The table lists the gap between filled and empty levels and maximum atomic spin moment of 6 point defects in crystals that contain oxygen, calculated with HSEsol in the unnamed code. Before these calculations, the structures were relaxed with PBE.

| crystal | crystal structure | defect | gap between filled and empty levels (eV) | max. spin moment of an atom (μB) |
|---|---|---|---|---|
| Na2FeO4 | Cmcm | O vacancy (4-fold site), cell of 27 atoms | 2.02 | 1.62 |
| Be2Al3GaO8 | Pm | Cd-doped, cell of 42 atoms | 1.36 | 0.65 |
| ScAl2InO6 | R3 | In vacancy, cell of 39 atoms | 0.84 | 0.65 |
| AlGaGeO5 | Pc | Al vacancy (5-fold site), cell of 31 atoms | 0.91 | 0.63 |
| Y2O3 | C2/m | P-doped, cell of 30 atoms | 1.25 | 0.47 |
| MgHfSi2O7 | C2 | Ga-doped, cell of 33 atoms | 0.09 | 0.29 |

A larger gap between filled and empty levels tended to go with a larger maximum atomic spin moment. P-doped Y2O3 (gap between filled and empty levels 1.25 eV, maximum atomic spin moment 0.47 μB) and the In vacancy in ScAl2InO6 (gap between filled and empty levels 0.84 eV, maximum atomic spin moment 0.65 μB) did not fit: the crystal with the larger gap between filled and empty levels had the smaller maximum atomic spin moment.